# Calculated maximum shift of a host atom and outward shift of the neighbours for point defects in crystals that contain iron

For this report, 10 point defects in crystals that contain iron were studied. Their maximum shift of a host atom and outward shift of the neighbours, as calculated with EAM in LAMMPS, are shown in the table.

```
crystal      crystal structure                                                                               defect  max. shift of a host atom (Å)  mean outward shift of neighbours (Å)
Fe                      I4/mmm                  Fe vacancy, −1% biaxial strain in the (001) plane, cell of 31 atoms                          0.357                                 -0.10
Fe7Co                   I4/mmm  Fe vacancy (site 1 of 3), −2.4% biaxial strain in the (001) plane, cell of 31 atoms                          0.067                                 -0.07
Fe7Ni                     Cmmm                                           Fe vacancy (site 4 of 4), cell of 31 atoms                          0.094                                 -0.07
FeCo2Pt                   Pmmm                                                         Co vacancy, cell of 31 atoms                          0.129                                 -0.04
Fe3CoNi8                  Cmmm                                           Ni vacancy (site 1 of 3), cell of 23 atoms                          0.065                                 -0.03
FeCoNi6                 P4/mmm                           Ni vacancy (next to 2 Co, 2 Fe and 8 Ni), cell of 31 atoms                          0.045                                 -0.03
FeNi                      Fmmm                                 Ni vacancy (next to 7 Fe and 5 Ni), cell of 31 atoms                          0.093                                 -0.02
FeCo                 CsCl type                                                  Fe-on-Co antisite, cell of 32 atoms                          0.002                                  0.00
Fe3CoNiPt                 P3m1              Co-on-Fe antisite (next to 3 Co, 6 Fe, 3 Ni and 2 Pt), cell of 36 atoms                          0.005                                  0.00
Fe6Co3Ni2Pd               Cmmm              Pd-on-Fe antisite (next to 4 Co, 4 Fe, 2 Ni and 2 Pd), cell of 24 atoms                          0.053                                  0.04
```

When the crystals are compared, those with a larger outward shift of the neighbours usually show a smaller maximum shift of a host atom, though there may be exceptions. The Co vacancy in FeCo2Pt departs from this tendency: its outward shift of the neighbours is larger than that of the Fe vacancy in Fe7Co (-0.04 Å against -0.07 Å), yet its maximum shift of a host atom is larger (0.129 Å against 0.067 Å). Taking only the 7 crystals that contain cobalt, the mean outward shift of the neighbours comes out as -0.02 Å, compared with -0.06 Å for the remaining ones.